Density of states near the Fermi level, band gap, mean nearest-neighbour distance and surface energy for a set of films that contain oxygen

Listed below are the density of states near the Fermi level, band gap, mean nearest-neighbour distance and surface energy of 6 films that contain oxygen. All values were obtained from calculations with PBEsol in the unnamed code.

```
crystal,crystal structure,film,DOS within 0.2 eV of the Fermi level (states/eV per atom),band gap (eV),mean nearest-neighbour distance (Å),surface energy (J/m²)
VO2(100),Pnma,13.9 Å,0.400,0.00,1.8228,0.477
TiNbO4(100),Cmmm,6.6 Å,0.451,0.00,1.8949,0.635
LiNb2O5(010),Pmmn,12.1 Å,0.219,0.00,1.9032,0.850
RuO2(001),rutile,20.1 Å,0.510,0.00,1.9123,1.968
NbWO4(010),Cmmm,3.5 Å,0.533,0.00,1.9552,1.408
Nb4O5(001),P4_2/nmc,4.8 Å,0.543,0.00,2.0085,2.203
```

The largest mean nearest-neighbour distance in the table is found for Nb4O5(001) (2.0085 Å), the smallest for VO2(100) (1.8228 Å). For most entries, a higher surface energy is accompanied by a larger mean nearest-neighbour distance. This does not hold for RuO2(001) and NbWO4(010). The surface energy of RuO2(001) is higher (1.968 J/m² against 1.408 J/m²), but its mean nearest-neighbour distance is smaller (1.9123 Å against 1.9552 Å).